In the table that follows, 10 crystals that contain magnesium are listed together with their elastic constant C12 and mean nearest-neighbour distance. These values were not measured but calculated, with MACE-MPA-0 in MACE. The mean atomic mass listed in the table followed from the formula alone, not from the calculations.

| crystal | structure | C12 (GPa) | mean atomic mass (u) | mean nearest-neighbour distance (Å) |
|---|---|---|---|---|
| MgZnGe2O6 | R3 | 133.6 | 33 | 1.92 |
| Mg3Cu4O7 | R3m | 106.7 | 31 | 1.97 |
| Mg3GaInO6 | R3m | 105.4 | 32 | 1.99 |
| MgO | zinc blende | 96.9 | 20 | 1.99 |
| Mg6CuS7 | R-3m | 85.9 | 31 | 2.58 |
| MgF2 | rutile | 72.4 | 21 | 2.02 |
| MgZnO2 | P-4m2 | 60.5 | 30 | 1.99 |
| Ca8MgCdSe10 | P3m1 | 44.1 | 62 | 2.85 |
| Mg7Zr | Fm-3m | 37.0 | 33 | 3.18 |
| Mg2Sn | antifluorite | 31.8 | 56 | 2.93 |

Crystals with a larger mean nearest-neighbour distance tended to have a lower elastic constant C12. One exception was Mg6CuS7: its mean nearest-neighbour distance was larger than that of MgZnO2 (2.58 Å against 1.99 Å), yet its elastic constant C12, 85.9 GPa, was higher than the 60.5 GPa of MgZnO2. The mean nearest-neighbour distance of Mg3Cu4O7, 1.97 Å, lay close to that of MgZnO2, 1.99 Å. Their elastic constant C12, on the other hand, was clearly different: 106.7 GPa against 60.5 GPa. Of all the crystals listed, Mg7Zr had the largest mean nearest-neighbour distance and MgZnGe2O6 the smallest.